Calculated minimum direct gaps: crystals of four elements

Here 11 crystals of four elements are listed with minimum direct gaps. These values were calculated in PySCF with PBEsol0. The structures used here come from an earlier relaxation with PBE. Unlike the other columns, the mean atomic mass follows directly from the formula.

\begin{tabular}{lrr}
\hline
crystal & minimum direct gap (eV) & mean atomic mass (u) \\
\hline
CsSnI2Cl (Pmmm) & 3.106 & 108.17 \\
Al3SbAsP (P3m1) & 1.749 & 51.43 \\
AlGaCu2O4 (P-3m1) & 4.378 & 35.97 \\
Al3BiSbP (P3m1) & 0.807 & 73.78 \\
CsPbI2Cl (Pmmm) & 3.763 & 125.87 \\
AlGaInAs3 (P3m1) & 1.247 & 72.72 \\
In4SbAsP2 (Pmm2) & 0.498 & 89.74 \\
CsGeI2Cl (Pmmm) & 3.349 & 98.96 \\
Ge2Sn2Te3S (Cm) & 1.371 & 99.69 \\
AlGaCu2S4 (P-3m1) & 2.511 & 44.00 \\
AlGaCu2Se4 (P-3m1) & 1.931 & 67.46 \\
\hline
\end{tabular}

Of the crystals in the table, AlGaCu2O4 has the largest minimum direct gap, at 4.378 eV. The smallest minimum direct gap belongs to In4SbAsP2, at 0.498 eV. No clear link between the minimum direct gap and the mean atomic mass appears in these data. The minimum direct gap falls steadily along AlGaCu2O4 4.378 eV, AlGaCu2S4 2.511 eV, AlGaCu2Se4 1.931 eV. In this series one element moves down its group.